Computed change in volume per atom and maximum gap near the Fermi level for point defects in crystals that contain oxygen

The table lists the calculated change in volume per atom and maximum gap near the Fermi level of 19 point defects in crystals that contain oxygen. All values were obtained with LDA in the unnamed plane-wave code.

```
crystal    crystal structure                                         defect  change in volume (%)  max. gap near the Fermi level (eV)
AlGaBi2O6                 R3                     Mg-doped, cell of 40 atoms                  −2.0                                 3.2
Ba2ZrTiO6               P4mm                      Y-doped, cell of 30 atoms                  −1.3                                 2.8
Li2NbBiO6                R-3                                         25% Sn                  −0.6                                 1.7
CaMoO4                I4_1/a                                         25% Ta                  −0.3                                 3.1
Zn5CdO6                 P3m1                                         20% Mg                   0.2                                 0.5
KCoO2                 P4/nmm                     Mn-doped, cell of 32 atoms                   0.3                                 0.2
Ta3NbO10                  Pm                                           5% F                   0.7                                 1.9
LiNbO2              P6_3/mmc                      N-doped, cell of 32 atoms                   0.7                                 1.3
HfMnO3                   R3c                     Au-doped, cell of 40 atoms                   0.8                                 1.0
ScTaO4                    Pc                                        6.25% F                   0.9                                 2.9
MgSiO3                   R-3                     Au-doped, cell of 70 atoms                   1.7                                 3.5
LaYO3                  P-3m1                     Ba-doped, cell of 30 atoms                   2.3                                 3.7
ZrGeO4                  F222  5% P, +1.5% biaxial strain in the (110) plane                   3.0                                 1.1
MgO                rock salt                                       6.25% Au                   3.7                                 1.7
ZnO                 wurtzite                     Cl-doped, cell of 36 atoms                   3.7                                 0.8
Y2O3                    R-3c                     Cl-doped, cell of 30 atoms                   3.8                                 4.3
Li2SiO3               Cmc2_1                     Cd-doped, cell of 36 atoms                   5.4                                 3.7
Cs2RbTaO8              I-42m                     As-doped, cell of 24 atoms                   5.9                                 1.6
Sr2TaAlO6              Fm-3m                                        8.33% S                   8.3                                 2.5
```

The maximum gap near the Fermi level does not follow the change in volume per atom in any clear way for these crystals. Of the crystals listed, Cl-doped Y2O3 has the largest maximum gap near the Fermi level (4.3 eV) and Mn-doped KCoO2 the smallest maximum gap near the Fermi level (0.2 eV).